# Computed lattice parameter a and Young's modulus in a set of crystals of space group Pm-3m that contain carbon

For 8 crystals of space group Pm-3m that contain carbon, the lattice parameter a and Young's modulus were calculated with PET-OMAD-S, using UPET. The results are given in the following table.

```
crystal   a (Å)  Young's modulus (GPa)
ZrV3C4    4.277                    421
HfTi3CN3  4.314                    412
TaW3C4    4.371                    363
TiTa3C4   4.407                    417
ZrTi3C4   4.411                    354
ZrTa3C4   4.487                    399
ZrNb3C4   4.500                    378
Nb4Si3C   4.953                    192
```

Among these crystals the lattice parameter a is largest for Nb4Si3C (4.953 Å) and smallest for ZrV3C4 (4.277 Å). As a tendency, the crystals whose lattice parameter a is larger show a lower Young's modulus.

Compared with TaW3C4, ZrTa3C4 has a larger lattice parameter a, 4.487 Å against 4.371 Å. Its Young's modulus, however, is higher: 399 GPa against 363 GPa. For the series ZrV3C4 4.277 Å, ZrNb3C4 4.500 Å, ZrTa3C4 4.487 Å, with one element changing down a group, the lattice parameter a is not monotonic.